### Values of minimum direct gaps for crystals that contain silicon

We calculated the minimum direct gaps of 8 crystals that contain silicon with RPBE, using VASP, and collected the results in this table. All geometries were relaxed with PBEsol first, and the values here were calculated on those. No calculation is needed for the mean atomic mass, since the formula fixes it.

| crystal | structure | mean atomic mass (u) | minimum direct gap (eV) |
|---|---|---|---|
| SiGe | Cm | 50.36 | 0.26 |
| Si5Ge | I-4m2 | 35.51 | 0.64 |
| MgSiN2 | R-3m | 20.10 | 5.28 |
| Sc2AlGaSiO8 | Cm | 26.36 | 3.87 |
| SnSiO4 | C2 | 35.13 | 3.18 |
| RuSi | P2_13 | 64.58 | 0.33 |
| Si3N4 | P6_3/m | 20.04 | 4.60 |
| Si5GeN8 | Pm | 23.22 | 4.23 |

The mean atomic mass and the minimum direct gap mostly move in opposite directions, so a higher mean atomic mass usually means a smaller minimum direct gap. MgSiN2 and Si3N4 go against the trend. With 20.10 u against 20.04 u, MgSiN2 has the higher mean atomic mass, yet its minimum direct gap of 5.28 eV is larger than the 4.60 eV of Si3N4.

On average, the minimum direct gap is 4.70 eV for the 3 crystals that contain nitrogen and 1.66 eV for the rest. The minimum direct gap ranges from 0.26 eV for SiGe up to 5.28 eV for MgSiN2.